For 12 hydrogen interstitials we calculated the maximum shift of a host atom and defect formation energy with rVV10 in the unnamed code. The values are set out in the following table.

```json
[
  {"crystal": "WMo2Te4Se2", "crystal structure": "P-6m2", "defect": "H interstitial, cell of 37 atoms", "max. shift of a host atom (Å)": 0.1, "defect formation energy (eV)": 0.58},
  {"crystal": "Se", "crystal structure": "P3_121", "defect": "H interstitial, +3% biaxial strain in the (0001) plane, cell of 28 atoms", "max. shift of a host atom (Å)": 0.5, "defect formation energy (eV)": 0.87},
  {"crystal": "PdSeS", "crystal structure": "P2_1/c", "defect": "H interstitial, cell of 25 atoms", "max. shift of a host atom (Å)": 0.2, "defect formation energy (eV)": 0.60},
  {"crystal": "FeI2", "crystal structure": "CdI2 type", "defect": "H interstitial, cell of 28 atoms", "max. shift of a host atom (Å)": 0.3, "defect formation energy (eV)": 0.87},
  {"crystal": "C", "crystal structure": "P6_3/mmc", "defect": "H interstitial, cell of 37 atoms", "max. shift of a host atom (Å)": 0.3, "defect formation energy (eV)": 1.52},
  {"crystal": "NbMoTe4", "crystal structure": "P-6m2", "defect": "H interstitial, cell of 25 atoms", "max. shift of a host atom (Å)": 0.1, "defect formation energy (eV)": -0.76},
  {"crystal": "Sc2Ge2Te5", "crystal structure": "P-3m1", "defect": "H interstitial, cell of 37 atoms", "max. shift of a host atom (Å)": 0.1, "defect formation energy (eV)": 2.06},
  {"crystal": "W2MoS6", "crystal structure": "Cm", "defect": "H interstitial, cell of 37 atoms", "max. shift of a host atom (Å)": 0.0, "defect formation energy (eV)": 1.77},
  {"crystal": "SnO", "crystal structure": "Pmn2_1", "defect": "H interstitial, +2.4% biaxial strain in the (010) plane, cell of 33 atoms", "max. shift of a host atom (Å)": 1.1, "defect formation energy (eV)": 1.03},
  {"crystal": "BN", "crystal structure": "R3m", "defect": "H interstitial, cell of 65 atoms", "max. shift of a host atom (Å)": 0.4, "defect formation energy (eV)": 3.22},
  {"crystal": "Ge4SnTe4S", "crystal structure": "R3m", "defect": "H interstitial, cell of 31 atoms", "max. shift of a host atom (Å)": 0.4, "defect formation energy (eV)": 1.24},
  {"crystal": "PdF5", "crystal structure": "C2/c", "defect": "H interstitial, cell of 37 atoms", "max. shift of a host atom (Å)": 0.4, "defect formation energy (eV)": -2.90}
]
```

The maximum shift of a host atom and the defect formation energy do not appear to be related in any consistent way here.